## Point defects in crystals that contain fluorine: maximum gap near the Fermi level and maximum atomic spin moment

The table lists the maximum gap near the Fermi level and maximum atomic spin moment of 10 point defects in crystals that contain fluorine, calculated with PBE in VASP 6.6.1. The structures used here are those relaxed with PBEsol.

```
crystal   crystal structure                                      defect  max. gap near the Fermi level (eV)  max. spin moment of an atom (μB)
KMnF3      cubic perovskite                  Cu-doped, cell of 40 atoms                                1.98                             4.473
GaF3                   R-3c            F interstitial, cell of 33 atoms                                2.08                             0.632
K2Na3F5                R-3m            H interstitial, cell of 31 atoms                                2.65                             0.362
K2PtF6                P-3m1                 K vacancy, cell of 26 atoms                                2.66                             0.173
ZrPbS2F2                  –  Zr-on-Pb antisite, sheet, cell of 24 atoms                                1.51                             0.753
AlF3              ReO3 type                                      25% Zn                                7.06                             0.144
BaClF                P4/nmm                Ba vacancy, cell of 23 atoms                                6.00                             0.243
CsNiF3             P6_3/mmc                Ni vacancy, cell of 29 atoms                                1.50                             1.919
LiF               rock salt                 F vacancy, cell of 31 atoms                                5.89                             0.033
PbBrF                P4/nmm                  Te-doped, cell of 24 atoms                                1.66                             0.367
```

In the table, Cu-doped KMnF3 has the largest maximum atomic spin moment, at 4.473 μB, and the F vacancy in LiF has the smallest maximum atomic spin moment, at 0.033 μB. The maximum atomic spin moment tends to fall as the maximum gap near the Fermi level rises. Cu-doped KMnF3 and the Zr-on-Pb antisite in ZrPbS2F2 run against this tendency. Cu-doped KMnF3 has the larger maximum gap near the Fermi level, 1.98 eV against 1.51 eV, but its maximum atomic spin moment, 4.473 μB, is larger than the 0.753 μB of the Zr-on-Pb antisite in ZrPbS2F2.